For 9 crystals that contain gold, the following table gives the formation energy, density of states near the Fermi level and mean nearest-neighbour distance as calculated with PBEsol in VASP. Keep in mind that the mean atomic mass column is taken from the formula, not from the calculations.

| crystal | mean atomic mass (u) | formation energy (eV/atom) | DOS within 0.2 eV of the Fermi level (states/eV per atom) | mean nearest-neighbour distance (Å) |
|---|---|---|---|---|
| Zr2CuAuSi4 (P-4m2) | 69.41 | −0.59 | 0.4 | 2.613 |
| V6FeAu (Pm-3) | 69.81 | −0.14 | 1.0 | 2.344 |
| VAu3O4 (I-42m) | 88.23 | −0.58 | 0.4 | 1.948 |
| Ga2NiAu (P3m1) | 98.78 | −0.06 | 0.4 | 2.551 |
| Zn4CdNiAu2 (R-3m) | 103.32 | −0.14 | 0.3 | 2.568 |
| In3Ni2Au (Cmmm) | 109.80 | −0.21 | 0.5 | 2.648 |
| InCu2Au2Sn (I4mm) | 125.76 | −0.13 | 0.3 | 2.672 |
| AuPd2Sn (Ama2) | 132.13 | −0.37 | 0.5 | 2.773 |
| AlAu5 (R32) | 168.64 | −0.16 | 0.3 | 2.852 |

No crystal here goes above the mean nearest-neighbour distance of AlAu5, which is 2.852 Å, or below that of VAu3O4, which is 1.948 Å. If you sort the crystals by mean atomic mass, the mean nearest-neighbour distance generally climbs along with it, if not at every single step. VAu3O4 goes against this: its mean atomic mass is higher than that of Zr2CuAuSi4 (88.23 u against 69.41 u), yet its mean nearest-neighbour distance is smaller (1.948 Å against 2.613 Å).